This table collects r2SCAN results for the basal-plane phonon-limited resistivity at 300 K, electron–phonon coupling constant and density of 8 crystals that contain carbon. I performed the calculations with the unnamed code. Note on the mass column: these values follow from the formulas and were not computed.

| crystal | basal-plane phonon-limited resistivity at 300 K (μΩ cm) | electron–phonon coupling λ | density (g/cm³) | mean atomic mass (u) |
|---|---|---|---|---|
| Ti2NbCN2 (P3m1) | 33 | 0.93 | 6.3 | 38.1 |
| TiVMoC2 (R3m) | 21 | 0.35 | 6.5 | 43.8 |
| Nb2AlC (P6_3/mmc) | 12 | 0.34 | 6.4 | 56.2 |
| TaSiC2 (P6_3mc) | 52 | 0.62 | 7.9 | 58.3 |
| TaNbC2 (R-3m) | 23 | 0.95 | 11.1 | 74.5 |
| ZrTaAlC (P-6m2) | 35 | 0.52 | 8.3 | 77.8 |
| ZrTa3Al2C2 (P3m1) | 16 | 0.31 | 9.9 | 89.0 |
| Hf2GaC (P6_3/mmc) | 14 | 0.29 | 11.2 | 109.7 |

I observe a tendency for the electron–phonon coupling constant to increase along with the basal-plane phonon-limited resistivity at 300 K, with some exceptions. An exception: TaSiC2 has a higher basal-plane phonon-limited resistivity at 300 K than TaNbC2 (52 μΩ cm against 23 μΩ cm), yet its electron–phonon coupling constant of 0.62 is smaller than the 0.95 of TaNbC2. I find a mean electron–phonon coupling constant of 0.74 for the 3 crystals that contain niobium, and of 0.42 for all others.